Listed are 6 sheets that contain hydrogen with their band gap and ionisation energy, as calculated with r2SCAN in VASP 6.6.1.

```
crystal   band gap (eV)  ionisation energy (eV)
MgMnH4O4          1.041                     2.0
NiH2O2            1.894                     2.9
ZnH2O2            2.904                     4.0
MgH2O2            4.047                     4.8
CaH2O2            4.453                     5.2
SnPHO3            4.605                     6.4
```

Of the crystals listed, SnPHO3 has the largest band gap (4.605 eV) and MgMnH4O4 the smallest band gap (1.041 eV). The ranking by band gap matches the ranking by ionisation energy for every crystal.